# Computed net spin moment per atom and mean nearest-neighbour distance for films that contain aluminium

The net spin moment per atom and mean nearest-neighbour distance in this table came from PBEsol calculations run in the unnamed plane-wave code, one for each of the 8 films that contain aluminium.

```
crystal            crystal structure                     film  net moment per atom (μB)  mean nearest-neighbour distance (Å)
MnAl(101)                     P4/mmm                   12.8 Å                      1.19                               2.5646
Al6Ni5Cu4Ru5(110)                  –  10 Å, Cu at the surface                      0.02                               2.4560
Y2Mn2AlSb(010)                  Amm2                    5.9 Å                      0.99                               2.6882
Al5Co4Ru(101)                      –  11 Å, Al at the surface                      0.16                               2.4286
Al3Fe2(001)                   I4/mmm                   21.4 Å                      0.01                               2.4188
Al2Co3Cu3(10-10)                R-3m                    5.8 Å                      0.42                               2.3549
Al5Co4Pt(110)                 P4/mmm                    5.9 Å                      0.17                               2.4508
YMnAl(100)                    P4/nmm                    8.4 Å                      0.81                               2.5499
```

There was a rough trend: a larger net spin moment per atom tended to come with a larger mean nearest-neighbour distance. Al2Co3Cu3(10-10) and Al6Ni5Cu4Ru5(110) were among the cases that broke the trend. With 0.42 μB, Al2Co3Cu3(10-10) had a net spin moment per atom that was larger than the 0.02 μB of Al6Ni5Cu4Ru5(110), and still its mean nearest-neighbour distance of 2.3549 Å was smaller than the 2.4560 Å of Al6Ni5Cu4Ru5(110). Of all the crystals, Y2Mn2AlSb(010) had the largest mean nearest-neighbour distance, 2.6882 Å, and Al2Co3Cu3(10-10) had the smallest mean nearest-neighbour distance, 2.3549 Å.